Work function and density of states near the Fermi level of films with (100) faces

The table lists the work function and density of states near the Fermi level of 9 films with (100) faces. All values were calculated with BLYP in SIESTA 5.4.2. Before these calculations, each structure had been relaxed with PBE.

| crystal | crystal structure | film | work function (eV) | DOS within 0.2 eV of the Fermi level (states/eV per atom) |
|---|---|---|---|---|
| IrWO4(100) | Cmmm | 13.2 Å | 5.4 | 0.47 |
| CuAu2Pt3(100) | C2/m | 17.3 Å | 4.9 | 0.59 |
| Co2NiSi6(100) | Immm | 3.8 Å | 4.2 | 0.52 |
| WMoSi2Ge2(100) | C2/m | 12.1 Å | 4.0 | 0.58 |
| WMo4(100) | C2/m | 19.4 Å | 3.5 | 0.72 |
| ZnAl2Ni(100) | P2_1/m | 6.2 Å | 3.3 | 0.46 |
| YTiSi(100) | P4/nmm | 6.1 Å | 2.6 | 1.17 |
| HfTiN(100) | Pmn2_1 | 6.3 Å | 2.4 | 0.97 |
| Sr2CuO3(100) | Immm | 5.3 Å | 2.1 | 0.28 |

These data show no clear trend of density of states near the Fermi level with work function.